Computed values for crystals that contain tantalum: volume per atom and density

15 crystals that contain tantalum were calculated with PBEsol in VASP 6.6.1. The table gives their volume per atom and density. The mean atomic mass is not a calculated result. It follows directly from the formula.

| crystal | structure | volume per atom (Å³) | mean atomic mass (u) | density (g/cm³) |
|---|---|---|---|---|
| Ti3TaSi4 | Pmmm | 14.489 | 54.61 | 6.259 |
| ZrTaW4N6 | P3m1 | 10.381 | 90.96 | 14.551 |
| HfTaMo2 | P4/mmm | 16.965 | 137.84 | 13.491 |
| Sr2TaAlO6 | P4/mcc | 11.872 | 47.92 | 6.702 |
| TaSbS5 | Amm2 | 26.398 | 66.14 | 4.161 |
| Zr3TaSi3Ge | Pm | 16.921 | 76.44 | 7.501 |
| TaNbAl6 | C2 | 15.623 | 54.47 | 5.789 |
| TaVC2 | P4/mmm | 10.024 | 63.98 | 10.599 |
| Sr2ZrTaO6 | P4/mmm | 13.563 | 54.34 | 6.653 |
| TaIr3 | Cu3Au type | 14.663 | 189.40 | 21.449 |
| TaNbW5Mo | R3m | 16.058 | 161.13 | 16.662 |
| TaNb3Si4C8 | I-4m2 | 12.231 | 41.76 | 5.669 |
| ZrHfTaSi | Pm | 18.712 | 119.69 | 10.621 |
| TiTaC | P3m1 | 13.144 | 80.28 | 10.142 |
| Ta6ZnNi | Pm-3 | 16.353 | 151.22 | 15.355 |

Now compare density and mean atomic mass. Crystals with a higher density mostly have a higher mean atomic mass as well. This is a tendency, not a strict rule. Not every pair follows the trend. For Sr2TaAlO6 the density is 6.702 g/cm³ and the mean atomic mass is 47.92 u. For TaSbS5 they are 4.161 g/cm³ and 66.14 u. So Sr2TaAlO6 has the higher density, but its mean atomic mass is lower. Why is TaSbS5 the less dense one? Its atoms are heavier, so mass does not explain it. The volume does. Each atom of TaSbS5 occupies 26.398 Å³, against 11.872 Å³ in Sr2TaAlO6.